# Computed c-axis Drude plasma energy and lattice parameter c of crystals of space group P4/mmm that contain carbon

The table below collects the c-axis Drude plasma energy and lattice parameter c of 13 crystals of space group P4/mmm that contain carbon, all of which were calculated at the PBEsol level with the unnamed code. Whether all of these crystals can be made is not something calculations of this kind can settle, and some of them exist only on paper.

```
crystal  c-axis Drude plasma energy (eV)  c (Å)
Hf2CN                               6.76  4.557
TiTaC2                              6.28  4.369
HfNbCN                              7.42  4.507
ZrNbC2                              6.24  4.535
TiVC2                               5.62  4.192
TiWCN                               8.86  4.264
ZrHfAsC                             5.60  5.051
ZrTaCN                              8.04  4.467
Zr2CN                               6.37  4.612
HfTiCO                              5.51  4.477
TiNbC2                              6.02  4.364
HfNbC2                              6.47  4.516
HfTiPC                              5.65  4.680
```

No consistent connection between the c-axis Drude plasma energy and the lattice parameter c emerges from these data. The c-axis Drude plasma energy climbs at each step through TiNbC2 6.02 eV, ZrNbC2 6.24 eV, HfNbC2 6.47 eV, a series in which only one element moves down its group.